Using GPAW 26.7.0 at the PBEsol level, we obtain the band gaps for 8 crystals that contain sulfur. The table below summarizes them. The geometries rest on rVV10, with which we relax each crystal before the calculations reported here. We derive the mean atomic mass from the formula alone, not from the calculations. Calculations of this kind do not show whether all of these crystals can be made. Some of them exist only on paper.

| crystal | band gap (eV) | mean atomic mass (u) |
|---|---|---|
| Ge2SeS (Pmn2_1) | 1.0 | 64.1 |
| PdSeS (Pca2_1) | 0.0 | 72.5 |
| PtSnS4 (P-3m1) | 0.5 | 73.7 |
| W2TeS3 (P3m1) | 0.4 | 98.6 |
| PtGeSe2S2 (P2/m) | 0.2 | 81.6 |
| Zr2TeSe2S (P3m1) | 0.0 | 83.3 |
| WSn4S10 (P-3m1) | 0.0 | 65.3 |
| NbFeSe2S2 (P-6m2) | 0.0 | 61.8 |

Knowing the band gap of a crystal in this table tells little about its mean atomic mass.